The band gap, electron affinity and ionisation energy reported here for 8 films with (0001) faces are calculated values. I obtained them with PBEsol, as implemented in SIESTA, and list them in the table. For the geometries, I used structures relaxed beforehand with a different method, PBE.

```
crystal        crystal structure              film  band gap (eV)  electron affinity (eV)  ionisation energy (eV)
LiTaO3(0001)                 R-3            14.5 Å            4.4                   2.362                   6.765
Ge3N4(0001)               P6_3/m             6.2 Å            1.0                   5.007                   6.029
In2S3(0001)                 R-3c             6.0 Å            1.3                   4.652                   5.916
Si3N4(0001)               P6_3/m             7.3 Å            1.7                   3.980                   5.708
GaInO3(0001)                 R-3             4.8 Å            1.3                   4.055                   5.305
InCu3O2(0001)               R-3m            13.1 Å            0.4                   4.030                   4.452
Ge(0001)                P6_3/mmc  10.1 Å, H-capped            0.2                   4.144                   4.303
Y2O3(0001)                  R-3c            10.1 Å            3.0                   0.462                   3.461
```

At 5.007 eV, the electron affinity of Ge3N4(0001) is the largest in the table. The smallest electron affinity, 0.462 eV, belongs to Y2O3(0001). The band gap and the electron affinity broadly run against each other in this table. A larger band gap usually comes with a smaller electron affinity.

An exception is In2S3(0001): its band gap of 1.3 eV is larger than that of InCu3O2(0001) (0.4 eV), but its electron affinity is larger, 4.652 eV compared with 4.030 eV. Averaged over the 4 crystals that contain oxygen, the electron affinity is 2.727 eV. For the other crystals the mean is 4.446 eV.